A table of band gaps for crystals of two elements

For 7 crystals of two elements, the band gaps were calculated with PBE+D4 in the unnamed plane-wave code, and the results are collected below. Only the mean atomic mass is not a calculated result. It is obtained from the formula.

| crystal | band gap (eV) | mean atomic mass (u) |
|---|---|---|
| RbCl (rock salt) | 4.95 | 60.46 |
| CoSb3 (skutterudite) | 0.26 | 106.05 |
| KBr (rock salt) | 4.45 | 59.50 |
| BeS (zinc blende) | 3.08 | 20.54 |
| SiO2 (P4_12_12) | 5.66 | 20.03 |
| SiSe2 (Ibam) | 1.46 | 62.01 |
| KBr (zinc blende) | 4.31 | 59.50 |

- Of the crystals in the table, SiO2 has the largest band gap, at 5.66 eV, while CoSb3 has the smallest, at 0.26 eV.
- The mean atomic mass and the band gap largely run against each other: a higher mean atomic mass usually comes with a smaller band gap.
- RbCl and BeS provide a counterexample. The mean atomic mass of RbCl is higher (60.46 u against 20.54 u), but the band gap of RbCl is larger (4.95 eV against 3.08 eV).